Calculations with PBEsol, carried out in CP2K 2026.2, provide the band gaps of the 8 crystals that contain sodium listed below. The calculations were performed on structures that had been relaxed beforehand with PBE. The mean atomic mass is included for reference. It is determined by the formula, not by the calculations.

| crystal | structure | mean atomic mass (u) | band gap (eV) |
|---|---|---|---|
| NaS | P-62m | 28 | 0.669 |
| NaAgSe | Pnma | 70 | 0.000 |
| K2NaAlAs2 | Ibam | 46 | 0.927 |
| NaPd2 | P6_3/mmc | 79 | 0.000 |
| NaLaHf2O6 | Amm2 | 61 | 3.687 |
| Na12CuAgHg2O8 | Amm2 | 41 | 0.367 |
| Na12In2CuAgO8 | Amm2 | 34 | 0.000 |
| Na12CuAgAu2O8 | Amm2 | 40 | 1.483 |

No clear relation between mean atomic mass and band gap is apparent in this table.